We calculated the distance to the site's neighbours, substitution energy and change in volume per atom of 10 point defects in crystals that contain oxygen. The method was PBE. The calculations ran in the unnamed plane-wave code.

| crystal | crystal structure | defect | mean distance to neighbours (Å) | substitution energy (eV) | change in volume (%) |
|---|---|---|---|---|---|
| Mg3Zn2O5 | R-3m | Sb-doped, cell of 40 atoms | 2.28 | 7.1 | 5.36 |
| Mg2CdO3 | P-3m1 | P-doped, cell of 24 atoms | 2.45 | 6.1 | 6.74 |
| Li4SiO4 | P-1 | N-doped, cell of 36 atoms | 1.74 | 5.6 | 1.12 |
| BaSrTi2O6 | P4mm | Na-doped, cell of 40 atoms | 2.85 | 4.4 | 1.09 |
| Zr3HfO8 | Pmm2 | Nb-doped, cell of 48 atoms | 2.00 | 3.3 | -0.21 |
| HfGeO4 | I4_1/a | Sc-doped, cell of 24 atoms | 2.24 | 2.6 | 0.34 |
| BaSb2O6 | P-31m | Ca-doped, cell of 54 atoms | 2.60 | 0.7 | -2.15 |
| NaMnO2 | P2/c | Mg-doped, cell of 32 atoms | 2.19 | -0.2 | -1.71 |
| Ga2MoO6 | P4_2/mnm | Si-doped, cell of 36 atoms | 1.84 | -2.3 | -2.04 |
| TiNiO3 | R-3 | Al-doped, cell of 40 atoms | 1.96 | -4.6 | -0.60 |

As a rule, a larger change in volume per atom goes with a higher substitution energy in this table. Compare Al-doped TiNiO3 with Ca-doped BaSb2O6. Al-doped TiNiO3 has a change in volume per atom of -0.60 %, Ca-doped BaSb2O6 one of -2.15 %. Still, Al-doped TiNiO3 has a lower substitution energy, with -4.6 eV against 0.7 eV.

Each defect is neutral. Its energy assumes that atoms are exchanged with the pure elements.